This table holds 10 crystals that contain gallium. Each row gives the maximum zone-centre phonon frequency without LO shift, transverse speed of sound and bulk modulus, calculated with MACE-MPA-0 in MACE.

| crystal | structure | max. phonon at Γ, no LO shift (cm⁻¹) | transverse speed of sound (km/s) | bulk modulus (GPa) |
|---|---|---|---|---|
| GaCuSn2O6 | R3 | 567.7 | 2.8 | 150.0 |
| GaIn2Sb3 | I-4m2 | 188.3 | 1.9 | 43.7 |
| Ga3CuAs2Se2 | P-4m2 | 249.1 | 2.3 | 59.9 |
| ScNbGa2 | Pmmm | 213.5 | 2.9 | 114.5 |
| Ga2SiO5 | Pnma | 1074.4 | 3.7 | 125.5 |
| Al5GaAs5P | Cm | 389.3 | 3.1 | 83.2 |
| Ga3Au | Amm2 | 152.2 | 0.9 | 49.0 |
| Al2GaCo3 | P4/mmm | 358.8 | 3.8 | 186.1 |
| Al4GaSb5 | Cm | 283.1 | 2.4 | 52.8 |
| GaCu2BS4 | I-42m | 539.4 | 2.9 | 89.2 |

Ga2SiO5 has the highest maximum zone-centre phonon frequency without LO shift in the table, at 1074.4 cm⁻¹. Ga3Au has the lowest, at 152.2 cm⁻¹. As a rule, a higher maximum zone-centre phonon frequency without LO shift comes with a higher bulk modulus. The rule is a tendency, not a law. Al2GaCo3 has a maximum zone-centre phonon frequency without LO shift of 358.8 cm⁻¹ and a bulk modulus of 186.1 GPa. Ga2SiO5 has a higher maximum zone-centre phonon frequency without LO shift, 1074.4 cm⁻¹. Its bulk modulus, 125.5 GPa, is nonetheless lower. This pair goes against the trend.